## Band gap, electron affinity and ionisation energy computed for films with (11-20) faces that contain oxygen

Listed below are band gap, electron affinity and ionisation energy for 6 films with (11-20) faces that contain oxygen. None of the values is measured, since all come from optB88-vdW calculations in SIESTA. The crystal structures were relaxed beforehand with PBEsol.

| crystal | crystal structure | film | band gap (eV) | electron affinity (eV) | ionisation energy (eV) |
|---|---|---|---|---|---|
| YAlO3(11-20) | R-3c | 5.3 Å | 4.14 | 2.4 | 6.50 |
| ScAlMgO4(11-20) | R3m | 8.1 Å | 3.84 | 1.9 | 5.78 |
| LiGaO2(11-20) | R-3m | 8.7 Å | 2.61 | 3.5 | 6.14 |
| AlInO3(11-20) | R3c | 7.7 Å | 1.82 | 5.0 | 6.82 |
| InAgO2(11-20) | R-3m | 4.9 Å | 0.69 | 4.6 | 5.29 |
| AlBiO3(11-20) | R3c | 5.4 Å | 2.26 | 2.2 | 4.43 |

Where the electron affinity is larger, the band gap is usually smaller. The trend does not hold for YAlO3(11-20) relative to ScAlMgO4(11-20). The electron affinity is larger for YAlO3(11-20) (2.4 eV) than for ScAlMgO4(11-20) (1.9 eV). The band gap of YAlO3(11-20) (4.14 eV) is nonetheless larger than that of ScAlMgO4(11-20) (3.84 eV).